Below are the calculated bulk modulus, Young's modulus and mean nearest-neighbour distance of 8 crystals of space group C2. All values were obtained with PBE in the unnamed code.

| crystal | bulk modulus (GPa) | Young's modulus (GPa) | mean nearest-neighbour distance (Å) |
|---|---|---|---|
| LuB3O6 | 71.55 | 58.20 | 1.46 |
| MgSi2SnO7 | 147.64 | 175.35 | 1.72 |
| V2MnCdO7 | 81.04 | 55.79 | 1.80 |
| Hf2GeO6 | 8.66 | 24.95 | 1.84 |
| Nb2ZnCdO7 | 77.49 | 53.96 | 1.92 |
| GeSn3F8 | 8.12 | 15.01 | 2.06 |
| YScN2 | 173.88 | 310.94 | 2.29 |
| Cd2Sn2As3P | 49.48 | 61.83 | 2.61 |

The mean nearest-neighbour distance and the bulk modulus show no clear relation in this table. Of the crystals listed, Cd2Sn2As3P has the largest mean nearest-neighbour distance (2.61 Å) and LuB3O6 the smallest mean nearest-neighbour distance (1.46 Å).